# Computed elastic constant C11, mean nearest-neighbour distance, Poisson's ratio and minimum optical phonon frequency of crystals of four elements

Here you find 13 crystals of four elements. For each of them, the elastic constant C11, mean nearest-neighbour distance, Poisson's ratio and minimum optical phonon frequency were calculated with PBEsol in VASP, and the table shows the results.

```
crystal      structure  C11 (GPa)  mean nearest-neighbour distance (Å)  Poisson's ratio  min. optical phonon at Γ (cm⁻¹)
Na2CdSnTe4       I-42m       28.3                               2.9582            0.373                             37.3
RbKPtI6          F-43m       18.1                               2.9479            0.314                            -27.1
KLiZnTe2         I-4m2       56.6                               2.9036            0.295                             69.5
LiIn3As2Se2      P-4m2       83.1                               2.5854            0.302                             43.2
Al4CoRh2Ru        P4mm      355.9                               2.5274            0.257                            100.7
InCdPS             R3m      104.0                               2.5225            0.326                             45.7
Mg3Zn2CdSe6       P3m1       77.8                               2.5111            0.351                             22.8
AlGa3SbAs3        P3m1      107.1                               2.4830            0.274                             40.7
Mg3Be2Se4S       I-4m2      100.1                               2.3809            0.337                             42.2
Al3BAs2P2         P3m1      150.9                               2.2515            0.270                             64.4
Ta2NbCN2         P-6m2      607.9                               2.2166            0.233                            123.0
Sc2GaInN4         R-3m      388.8                               2.2156            0.292                             90.9
Ca2TiSiO6       P4/mmm      365.2                               1.9638            0.232                             31.6
```

As a tendency, a crystal with a higher elastic constant C11 has a lower Poisson's ratio. One exception is InCdPS, whose elastic constant C11 of 104.0 GPa is higher than the 56.6 GPa of KLiZnTe2, whilst its Poisson's ratio, 0.326, is higher than 0.295.

Mg3Zn2CdSe6 is another exception. Its elastic constant C11 of 77.8 GPa is higher than the value of 18.1 GPa for RbKPtI6, yet its Poisson's ratio, 0.351, is higher than that of RbKPtI6 (0.314). Among the crystals in the table, 3 contain cadmium. Their mean Poisson's ratio is 0.350, compared with 0.281 for all others. The highest Poisson's ratio in the table belongs to Na2CdSnTe4 and the lowest Poisson's ratio to Ca2TiSiO6.

Look for negative values among the phonon frequencies below. Each one marks an imaginary frequency, and this means the structure is not stable as it stands.